Calculated values: bulk modulus, longitudinal speed of sound and shear modulus of crystals of three elements

For 19 crystals of three elements I calculated bulk modulus, longitudinal speed of sound and shear modulus with PET-OMAD-S+D3(BJ). The runs were done in UPET 0.3.1, and the results are in the table.

```
crystal           structure  bulk modulus (GPa)  longitudinal speed of sound (km/s)  shear modulus (GPa)
ScAl3N4               Pm-3m                 232                               10.92               202.18
ScAlN2               P4/mmm                 223                               10.59               193.10
Sc3AlN4               Pm-3m                 221                               10.19               176.10
YAl4N5                 I4/m                 230                                9.67               154.85
YSc4N5                 Immm                 202                                9.23               160.93
Si7PbC8                  Pm                 201                                9.03               138.37
TiSiC2               P6_3mc                 187                                8.89                75.44
Ti3Si3N8                P-6                 177                                8.40                47.40
AlGa2N3               I-4m2                 193                                7.91               103.90
BaTiO3     cubic perovskite                 178                                7.29               117.56
Al2AsP                  R3m                  80                                6.45                38.38
TiRhAs         half-Heusler                 167                                5.55                54.88
Al2SbAs               P-4m2                  62                                5.05                32.55
Hf5GeN8                  Pm                 145                                4.92                47.96
Al3In2As5              Imm2                  66                                4.75                29.99
In3AsP2                Imm2                  66                                4.47                29.05
GaInAs2                Pmm2                  63                                4.26                29.68
ZnCd2Se3               Imm2                  59                                3.78                17.75
Cd4Se3S               P-43m                  58                                3.67                13.47
```

As a rule, shear modulus and bulk modulus go up together here: a higher shear modulus mostly comes with a higher bulk modulus. The tendency breaks for Al2SbAs and In3AsP2. Although the shear modulus of Al2SbAs (32.55 GPa) is higher than that of In3AsP2 (29.05 GPa), the bulk modulus of Al2SbAs (62 GPa) is lower than that of In3AsP2 (66 GPa). Shear modulus ranges from 13.47 GPa for Cd4Se3S to 202.18 GPa for ScAl3N4.